Calculations with PBE in VASP 6.6.1 were carried out for 10 crystals of two elements, and the resulting density and mean nearest-neighbour distance are tabulated below.

```
crystal,structure,density (g/cm³),mean nearest-neighbour distance (Å)
NbO4,P4/mcc,4.82,1.62
Ta3N5,Cmcm,9.77,2.01
MoC,WC type,8.60,2.20
RhGe,wurtzite,7.04,2.38
Fe7Pd,Cmmm,8.49,2.45
InNi,P6/mmm,8.15,2.65
LiNb,CsCl type,5.38,2.71
MnBi,NiAs type,9.46,2.88
Hg3Bi2,P-3m1,9.88,3.12
YMg,CsCl type,3.43,3.29
```

Of the crystals listed, YMg has the largest mean nearest-neighbour distance (3.29 Å), while NbO4 has the smallest mean nearest-neighbour distance (1.62 Å). The density and the mean nearest-neighbour distance appear to vary independently of each other in this set. The crystals Ta3N5 and Hg3Bi2 have nearly the same density (9.77 g/cm³ and 9.88 g/cm³), yet their values of mean nearest-neighbour distance differ clearly: 2.01 Å against 3.12 Å.